The following table gives the calculated Poisson's ratio, Debye temperature, elastic constant C33 and elastic constant C11 for each of 15 crystals of three elements. All values were obtained with Stillinger-Weber in LAMMPS.

\begin{tabular}{lrrrrr}
\hline
crystal & structure & Poisson's ratio & elastic Debye temperature (K) & C33 (GPa) & C11 (GPa) \\
\hline
Zn3TeS2 & P3m1 & 0.3435 & 330.47 & 131.2 & 190.4 \\
Zn5Se2S3 & I-4m2 & 0.3420 & 298.71 & 109.0 & 121.4 \\
Cd5Hg2S7 & R3m & 0.2604 & 285.92 & 118.7 & 114.4 \\
Zn2CdSe3 & P3m1 & 0.2934 & 267.53 & 96.5 & 114.4 \\
Cd3TeS2 & P3m1 & 0.2614 & 261.03 & 103.1 & 92.8 \\
Cd2TeS & I-42d & 0.2699 & 238.46 & 76.5 & 79.6 \\
Zn6Te5Se & P3m1 & 0.3248 & 225.92 & 95.0 & 91.9 \\
Cd2TeSe & P3m1 & 0.2811 & 216.33 & 86.1 & 80.8 \\
ZnHgSe2 & P-4m2 & 0.3313 & 202.54 & 79.3 & 97.6 \\
Zn3Cd2Te5 & R3m & 0.3169 & 201.51 & 74.8 & 84.5 \\
Cd5HgTe6 & P3m1 & 0.3063 & 179.22 & 72.4 & 70.0 \\
Zn2HgTe3 & P3m1 & 0.3358 & 178.38 & 72.9 & 79.5 \\
Cd4HgTe5 & R3m & 0.3081 & 177.22 & 72.2 & 69.8 \\
CdHg4Te5 & I-4m2 & 0.3375 & 147.02 & 57.9 & 65.0 \\
CdHg5Te6 & P31m & 0.3390 & 145.56 & 67.0 & 63.9 \\
\hline
\end{tabular}

In most cases, the crystals whose elastic constant C11 is higher are also those whose elastic constant C33 is higher. The tendency does not hold in every case. Compare ZnHgSe2 and Zn6Te5Se: the former has the higher elastic constant C11 (97.6 GPa against 91.9 GPa), but its elastic constant C33 is lower (79.3 GPa against 95.0 GPa). The mean elastic constant C11 is 119.7 GPa among the 5 crystals that contain sulfur and 81.7 GPa among the rest.